Using PBE in VASP, we calculate the density of states near the Fermi level and work function for each of 6 films that contain niobium. The table shows the values. These calculations start from structures that we relax beforehand with LDA.

| crystal | crystal structure | film | DOS within 0.2 eV of the Fermi level (states/eV per atom) | work function (eV) |
|---|---|---|---|---|
| NbAlRu2(110) | P4/mmm | 6.5 Å | 0.7 | 4.63 |
| NbAs2(100) | C2/m | 8.1 Å | 0.5 | 4.54 |
| NbMoAs2(100) | Imm2 | 8.3 Å | 0.8 | 4.32 |
| Ta5Nb2W7(100) | – | 11 Å, Nb at the surface | 1.1 | 3.95 |
| Ta3Nb2(001) | C2/m | 5.1 Å | 1.1 | 3.83 |
| TiTaNbC3(11-20) | P3m1 | 9.3 Å | 0.4 | 3.83 |

The 3 crystals that contain tantalum have a mean work function of 3.87 eV, the others one of 4.50 eV. The work function does not follow the density of states near the Fermi level in any clear way in this set.